**Crystals of space group P-4m2 and their maximum instantaneous d-shell moment, quasiparticle mass enhancement and Sommerfeld coefficient**

Below, the table shows the maximum instantaneous d-shell moment, quasiparticle mass enhancement and Sommerfeld coefficient of 6 crystals of space group P-4m2, as we calculate them with PBEsol+DMFT in w2dynamics 1.1.5 on the bands of Quantum ESPRESSO 7.5. The crystal structures come from an earlier relaxation with PBEsol. The calculations assume a paramagnet at 600 K. The mean atomic mass does not come from the calculations. It follows directly from the chemical formula.

```
crystal        max. instantaneous moment of a d shell (μB)  mass enhancement  mean atomic mass (u)  Sommerfeld coefficient γ (mJ/(K²·mol of atoms))
Ti2MnAl2FeNi2                                         1.79             1.489                    47                                            2.406
ZnCuS2                                                0.52             1.034                    48                                            1.618
Ti2MnAl2FePd2                                         1.86             1.728                    59                                            2.806
Ti2MnAl2FePt2                                         1.86             2.453                    81                                            3.795
In2Ni2SnSb                                            0.95             1.118                    98                                            1.102
CrPt2W5                                               2.18             1.290                   170                                            3.255
```

Of all the crystals here, CrPt2W5 shows the largest maximum instantaneous d-shell moment, at 2.18 μB, while ZnCuS2 shows the smallest maximum instantaneous d-shell moment, at 0.52 μB. The Sommerfeld coefficient and the maximum instantaneous d-shell moment mostly rise together: a larger Sommerfeld coefficient usually comes with a larger maximum instantaneous d-shell moment. Compared with In2Ni2SnSb, ZnCuS2 goes against the trend. It has a larger Sommerfeld coefficient, 1.618 mJ/(K²·mol of atoms) instead of 1.102 mJ/(K²·mol of atoms), and still its maximum instantaneous d-shell moment of 0.52 μB is smaller than the 0.95 μB of In2Ni2SnSb. The 3 crystals that contain titanium have a mean maximum instantaneous d-shell moment of 1.84 μB, while the others average 1.22 μB.